# Defect formation energy and maximum shift of a host atom in point defects in crystals that contain nitrogen

The table below lists the defect formation energy and maximum shift of a host atom of 7 point defects in crystals that contain nitrogen, all calculated with PBEsol in VASP.

```
crystal    crystal structure                                      defect  defect formation energy (eV)  max. shift of a host atom (Å)
GaN                 wurtzite           Cu interstitial, cell of 37 atoms                          5.65                          0.137
Li3N                P6_3/mmc            H interstitial, cell of 25 atoms                          1.19                          0.090
TiTaWN3                  P-6                 W vacancy, cell of 35 atoms                          3.28                          0.087
Zr6CN5                  Cmmm  Zr vacancy (site 3 of 4), cell of 23 atoms                          4.85                          0.103
Mg2SiSnN4                I-4                 N vacancy, cell of 31 atoms                          3.42                          0.196
Al6GaInN8                 Pm   N vacancy (site 1 of 8), cell of 31 atoms                          4.51                          0.350
Ga4InN5                  I-4           Ga interstitial, cell of 31 atoms                          6.91                          1.175
```

As a rule, though not without exceptions, the crystals whose defect formation energy is higher are also those whose maximum shift of a host atom is larger. Not every pair follows this rule. With 5.65 eV against 4.51 eV, the Cu interstitial in GaN has a higher defect formation energy than the N vacancy in Al6GaInN8, but its maximum shift of a host atom is smaller: 0.137 Å compared with 0.350 Å. The Zr vacancy in Zr6CN5 and the N vacancy in Mg2SiSnN4 also do not follow the tendency. Of the two, the Zr vacancy in Zr6CN5 has the higher defect formation energy, 4.85 eV against 3.42 eV. Its maximum shift of a host atom, however, is smaller, at 0.103 Å against 0.196 Å for the N vacancy in Mg2SiSnN4.